The following table holds calculated values. It gives the mean nearest-neighbour distance and band gap for 6 crystals of space group Pn-3m. The calculations used LDA in GPAW 26.7.0.

```
crystal  mean nearest-neighbour distance (Å)  band gap (eV)
Ag2O3                                 2.1357          0.000
Bi2O3                                 2.3635          0.000
Cu2O3                                 1.9858          0.000
Cu2O                                  1.8120          0.680
Cu2S                                  2.0878          1.316
Cu2Se                                 2.2007          1.684
```

No crystal in the table has a mean nearest-neighbour distance above that of Bi2O3, which is 2.3635 Å. None has a mean nearest-neighbour distance below that of Cu2O, which is 1.8120 Å. Knowing the band gap of a crystal here says little about its mean nearest-neighbour distance. Take Cu2O 1.8120 Å, Cu2S 2.0878 Å, Cu2Se 2.2007 Å. These crystals differ in one element only, which moves down its group. The mean nearest-neighbour distance rises every time. With LDA, calculated band gaps usually fall below the measured values.